The density, band gap and mean nearest-neighbour distance of 14 crystals of space group P31m are shown below. They were computed with the unnamed code at the r2SCAN level.

```
crystal        density (g/cm³)  band gap (eV)  mean nearest-neighbour distance (Å)
Ta5NbC3                  13.77            0.0                               2.1861
Hf5NbC3                  11.78            0.0                               2.2445
Si2GePb3C6                7.92            0.8                               1.9863
Hg6Te3SeS2                7.65            0.0                               2.6555
Cd3Hg3TeSe2S3             6.45            0.2                               2.6059
B6Sb5P                    5.80            0.9                               2.1335
Ga6PN5                    5.70            1.8                               1.9839
Ti5NbC3                   5.09            0.0                               2.1213
Al2Ga3InAs6               4.84            0.9                               2.4665
Sc3Al3Ga5BN12             4.54            2.7                               1.8737
Zn2CdSn3Se3S3             4.44            0.8                               2.5244
B6SbP5                    3.76            1.2                               1.9855
B6PN5                     3.36            4.0                               1.6155
Al6PN5                    3.11            3.9                               1.9285
```

Going down the group gives the series B6PN5 4.0 eV, Al6PN5 3.9 eV, Ga6PN5 1.8 eV. The band gap drops at every step. Most crystals with a larger band gap show a lower density.

Si2GePb3C6 goes against this tendency when set beside Ti5NbC3. Its band gap is larger (0.8 eV against 0.0 eV). Its density is higher (7.92 g/cm³ against 5.09 g/cm³). The 4 crystals that contain nitrogen have a mean band gap of 3.1 eV. The others have a mean of 0.5 eV.